Using PW91 in GPAW, the densities of states near the Fermi level were calculated for 15 crystals of three elements, and these values make up the table below. The crystal structures used here had already been relaxed with PBE+D3(BJ) before these calculations were carried out. The mean atomic mass is included for comparison, and it is obtained from the chemical formula rather than from the calculations.

| crystal | structure | DOS within 0.2 eV of the Fermi level (states/eV per atom) | mean atomic mass (u) |
|---|---|---|---|
| VAsH | P3m1 | 0.57 | 42.3 |
| TiSeS | P3m1 | 0.25 | 53.0 |
| ZrHfCl6 | P312 | 0.85 | 60.3 |
| NbWS4 | Pm | 0.44 | 67.5 |
| TaMoS4 | Cm | 0.45 | 67.5 |
| ReMoS4 | Cm | 0.45 | 68.4 |
| W2SnS6 | P3m1 | 0.07 | 75.4 |
| Fe4Te3S | Amm2 | 0.73 | 79.8 |
| Fe4Te3S | P4mm | 0.69 | 79.8 |
| ReSeS | R3m | 0.71 | 99.1 |
| ZrTeSe | P3m1 | 0.26 | 99.3 |
| PtPI | P3m1 | 0.42 | 117.7 |
| HfTeSe | P3m1 | 0.22 | 128.4 |
| ReTeSe | P6_3mc | 0.82 | 130.9 |
| TaSnTe4 | P2/m | 0.43 | 135.0 |

Knowing the mean atomic mass of a crystal in this table does not give a clear indication of its density of states near the Fermi level. At 0.85 states/eV per atom, the density of states near the Fermi level of ZrHfCl6 is the highest in the table, whereas W2SnS6 has the lowest density of states near the Fermi level, with 0.07 states/eV per atom.